The table below lists the ionisation energy, band gap and electron affinity of 10 films that contain calcium, all calculated with PBE in SIESTA. The crystal structures were relaxed beforehand with PBEsol, not with the method used for these values.

\begin{tabular}{lrrrrr}
\hline
crystal & crystal structure & film & ionisation energy (eV) & band gap (eV) & electron affinity (eV) \\
\hline
CaMgSi(010) & Pnma & 8.8 Å & 2.9 & 0.345 & 2.514 \\
Ca3AsN(001) & Pnma & 10.0 Å & 1.3 & 0.752 & 0.503 \\
Ca3CdO4(110) & P4/mmm & 7.1 Å & 3.8 & 2.046 & 1.737 \\
Ca2NCl(11-20) & R-3m & 9.0 Å & 2.2 & 1.290 & 0.932 \\
CaMgO2(10-10) & R-3m & 4.6 Å & 3.1 & 1.914 & 1.136 \\
Ca2Sb(100) & I4/mmm & 4.7 Å & 1.7 & 0.434 & 1.216 \\
Sr2Ca2SiGe(100) & Pmn2\_1 & 9.8 Å & 2.0 & 0.488 & 1.521 \\
CaAl2Si2(11-20) & P-3m1 & 4.1 Å & 4.1 & 0.709 & 3.401 \\
Ca4Sb2Se(11-20) & P-6m2 & 7.4 Å & 3.3 & 0.778 & 2.476 \\
CaMg2Sb2(0001) & P-3m1 & 14.9 Å & 3.6 & 1.259 & 2.361 \\
\hline
\end{tabular}

If you sort by ionisation energy, CaAl2Si2(11-20) comes out on top with 4.1 eV and Ca3AsN(001) at the bottom with 1.3 eV. There is a general tendency for the ionisation energy to be higher when the electron affinity is larger, but it is a tendency, not a strict rule. Compare CaMgSi(010) with Ca3CdO4(110). Although CaMgSi(010) has the larger electron affinity, 2.514 eV against 1.737 eV, its ionisation energy of 2.9 eV is lower than that of Ca3CdO4(110), 3.8 eV.